Calculated values (HSE06@PBE, GPAW 26.7.0) of the gap between filled and empty levels and maximum atomic spin moment for 11 point defects in crystals that contain barium follow. Relaxation of the structures was done first, with PBEsol.

```
crystal      crystal structure                                           defect  gap between filled and empty levels (eV)  max. spin moment of an atom (μB)
Ba2BrClF2                 P4mm                      F vacancy, cell of 23 atoms                                      1.08                               0.0
BaHCl                   P4/nmm                      H vacancy, cell of 23 atoms                                      0.81                               0.0
BaPCl                       Cc   12.5% S, −3% biaxial strain in the (001) plane                                      0.77                               0.1
BaB2S4                      Cc  B-on-S antisite (site 1 of 4), cell of 28 atoms                                      1.23                               0.1
BaSe                 rock salt                 H interstitial, cell of 33 atoms                                      1.11                               0.1
Ba2MgB2O6                 R-3m                                         12.5% Si                                      2.31                               0.2
BaSi6N8                   Imm2                                          6.25% C                                      1.78                               0.2
Ba2SiO4                   Pnma                       La-doped, cell of 28 atoms                                      1.20                               0.2
BaSrHf2O6                 Cmmm                                          8.33% N                                      1.89                               0.2
Ba3Sr3P4O16               C2/m                        N-doped, cell of 26 atoms                                      2.26                               0.3
BaZrB2O6                   R-3                       Nb-doped, cell of 40 atoms                                      1.80                               0.7
```

Crystals with a larger maximum atomic spin moment mostly have a larger gap between filled and empty levels as well. Nb-doped BaZrB2O6 goes against this: its maximum atomic spin moment is larger than that of Ba2MgB2O6 with 12.5% Si (0.7 μB against 0.2 μB), yet its gap between filled and empty levels is smaller (1.80 eV against 2.31 eV). For the 3 crystals that contain chlorine, the mean gap between filled and empty levels is 0.89 eV, against 1.70 eV for the others.